Each row holds one of 7 cobalt interstitials, with its density of states near the Fermi level and defect formation energy as calculated by PBE in VASP.

```
crystal     crystal structure                                                                      defect  DOS within 0.4 eV of the Fermi level (states/eV per atom)  defect formation energy (eV)
YGa5Co                 P4/mmm                                           Co interstitial, cell of 29 atoms                                                      0.404                          0.56
CoNi2RuSi8             P4/mmm                                           Co interstitial, cell of 25 atoms                                                      0.305                         -0.44
Ti3Co20B6               Fm-3m                                           Co interstitial, cell of 30 atoms                                                      1.065                          2.13
CoCuSi4                  R-3m                                           Co interstitial, cell of 25 atoms                                                      0.278                         -0.59
CoPtSiGe                   Pm                                           Co interstitial, cell of 33 atoms                                                      0.439                          1.03
CoSi2                  I4/mmm  Co interstitial, −1.2% biaxial strain in the (001) plane, cell of 25 atoms                                                      0.351                          1.12
Co2NiSi6                P-3m1                                           Co interstitial, cell of 37 atoms                                                      0.241                         -0.01
```

The table's highest density of states near the Fermi level belongs to the Co interstitial in Ti3Co20B6 (1.065 states/eV per atom), its lowest to the Co interstitial in Co2NiSi6 (0.241 states/eV per atom). In most cases, a crystal whose defect formation energy is higher also has a higher density of states near the Fermi level. The tendency does not hold for the Co interstitial in CoSi2 and the Co interstitial in YGa5Co. Although the Co interstitial in CoSi2 has a higher defect formation energy (1.12 eV, against 0.56 eV for the Co interstitial in YGa5Co), its density of states near the Fermi level of 0.351 states/eV per atom is lower than the 0.404 states/eV per atom of the Co interstitial in YGa5Co.